Crystals of two elements: calculated volume per atom and degree of spin polarisation near the Fermi level

The volume per atom and degree of spin polarisation near the Fermi level in this table belong to 10 crystals of two elements and result from calculations with r2SCAN in GPAW 26.7.0.

<table>
<tr><th>crystal</th><th>volume per atom (Å³)</th><th>degree of spin polarisation (%)</th></tr>
<tr><td>MnBi (NiAs type)</td><td>24.39</td><td>20.5</td></tr>
<tr><td>CrRh3 (Cu3Au type)</td><td>13.76</td><td>23.1</td></tr>
<tr><td>Ag2Mo (Immm)</td><td>16.65</td><td>48.0</td></tr>
<tr><td>MnRu (CsCl type)</td><td>13.53</td><td>64.3</td></tr>
<tr><td>GaFe (CsCl type)</td><td>12.85</td><td>73.6</td></tr>
<tr><td>FePt (CsCl type)</td><td>14.30</td><td>73.8</td></tr>
<tr><td>Fe3Pt (Cu3Au type)</td><td>13.26</td><td>79.9</td></tr>
<tr><td>MnSi2 (I4/mmm)</td><td>11.65</td><td>83.9</td></tr>
<tr><td>VO2 (P4_2/mnm)</td><td>9.70</td><td>100.0</td></tr>
<tr><td>V2O3 (R-3c)</td><td>10.12</td><td>100.0</td></tr>
</table>

As the volume per atom rises, the degree of spin polarisation near the Fermi level tends to fall. The tendency breaks for FePt and MnRu. With 14.30 Å³ against 13.53 Å³, the volume per atom of FePt is larger, yet its degree of spin polarisation near the Fermi level (73.8 %) is higher than that of MnRu (64.3 %). The volume per atom is 13.76 Å³ for CrRh3 and 13.53 Å³ for MnRu, almost equal. The degree of spin polarisation near the Fermi level, however, is 23.1 % for CrRh3 and 64.3 % for MnRu.